Below you will find 18 crystals that contain molybdenum, together with their mean nearest-neighbour distance and density. These numbers were calculated using GPAW and PBE. Unlike the other columns, the mean atomic mass is simply worked out from the formula of each crystal.

```
crystal    structure  mean nearest-neighbour distance (Å)  mean atomic mass (u)  density (g/cm³)
W2MoC3           R32                                2.200                 83.28            13.21
HfW2Mo3C6       P3m1                                2.199                 75.51            11.60
TaCo6Mo       P4/mmm                                2.531                 78.81            11.08
AgMo            Cmmm                                2.664                101.91            10.30
NiRhMo6         Pm-3                                2.522                 92.16            10.20
WMoC2           P3m1                                1.981                 75.95             9.99
AlInMo6         Pm-3                                2.552                 89.69             9.30
MoGe           P2_13                                2.505                 84.29             8.99
ZrMoN2         P-3m1                                2.226                 53.80             8.04
MoP        NiAs type                                2.465                 63.46             7.23
MoC2          I4/mmm                                1.671                 39.99             7.12
GaMo4Se8       F-43m                                2.466                 83.48             6.62
Ti2WMoSi8       C222                                2.519                 50.02             5.97
ZrMoSe8         P422                                2.573                 81.89             5.83
Al2Mo           Cmmm                                2.629                 49.97             5.42
TiMoSi4         Cmme                                2.631                 42.69             5.08
CrMoB8          C2/m                                1.832                 23.44             4.87
MoSi2C3         P3m1                                1.916                 31.36             4.63
```

There is a tendency here: the higher the mean atomic mass, the higher the density. It does not hold for every pair. Compare MoGe with HfW2Mo3C6. Although MoGe has the higher mean atomic mass of the two (84.29 u and 75.51 u), its density of 8.99 g/cm³ is lower than the 11.60 g/cm³ of HfW2Mo3C6. The volume per atom explains this result. For MoGe it is 15.574 Å³, and for HfW2Mo3C6 it is 10.806 Å³. As density is mean atomic mass divided by volume per atom, the roomier packing of MoGe makes it the less dense crystal, despite its heavier atoms. Compare W2MoC3 with GaMo4Se8. Their mean atomic mass is almost identical, at 83.28 u and 83.48 u, yet the density is 13.21 g/cm³ for W2MoC3 and 6.62 g/cm³ for GaMo4Se8. Among the crystals in the table, 3 contain silicon. Their mean density is 5.23 g/cm³, whereas the mean for the others is 8.65 g/cm³. The density ranges from 4.63 g/cm³ for MoSi2C3 up to 13.21 g/cm³ for W2MoC3.